For 7 crystals of three elements, PBE calculations in Quantum ESPRESSO yield the volume per atom and density shown in the table. We take the mean atomic mass from the formula. It is not a calculation result. The densities here are likely slightly low, because PBE usually gives volumes slightly larger than measured ones.

```
crystal      structure  volume per atom (Å³)  mean atomic mass (u)  density (g/cm³)
AlGaBi2          P-4m2                33.395                128.67              6.4
Li2MgAg3         P-3m1                16.930                 60.30              5.9
K5I2N           P4/mmm                37.630                 57.91              2.6
Zn4S3O           P-43m                17.935                 46.71              4.3
LaAsO4        I4_1/amd                15.521                 46.30              5.0
Al10WMo           P312                15.456                 45.80              4.9
LiMgN     half-Heusler                10.434                 15.08              2.4
```

A higher mean atomic mass usually goes with a larger volume per atom in this set. AlGaBi2 and K5I2N go the other way. AlGaBi2 has the higher mean atomic mass, 128.67 u against 57.91 u, and still its volume per atom is smaller, 33.395 Å³ against 37.630 Å³.